### Calculated minimum direct gaps of crystals that contain germanium

Using MS2 in GPAW, we calculated the minimum direct gaps of 11 crystals that contain germanium, and the results are collected in the table below. Before any of these values were calculated, the structures were relaxed using r2SCAN. The mean atomic mass in the table is not a calculated result, but follows directly from each formula.

\begin{tabular}{lrrr}
\hline
crystal & structure & mean atomic mass (u) & minimum direct gap (eV) \\
\hline
ZnCu2GeSe2S2 & Fmm2 & 60.90 & 0.307 \\
SiGe5 & I-4m2 & 65.21 & 0.820 \\
Si5Ge7 & R3 & 54.07 & 0.880 \\
RbGeI3 & R3m & 107.76 & 0.900 \\
SiGe & P3m1 & 50.36 & 1.031 \\
NaGeI3 & R3m & 95.26 & 1.079 \\
Si7Ge & I-42m & 33.65 & 1.138 \\
Si3Ge & C2/m & 39.22 & 1.262 \\
GeSiC2 & R3m & 31.18 & 2.322 \\
Na2SrGeS4 & I-42m & 41.81 & 3.047 \\
Sc2SiGeO7 & Cm & 27.51 & 5.117 \\
\hline
\end{tabular}

As a loose trend, the mean atomic mass is lower in those crystals whose minimum direct gap is larger. The trend is not without exceptions. The minimum direct gap of RbGeI3 is larger than that of ZnCu2GeSe2S2, 0.900 eV compared with 0.307 eV, but the mean atomic mass of RbGeI3 is higher: 107.76 u against 60.90 u. The minimum direct gap spans the range from 0.307 eV for ZnCu2GeSe2S2 to 5.117 eV for Sc2SiGeO7.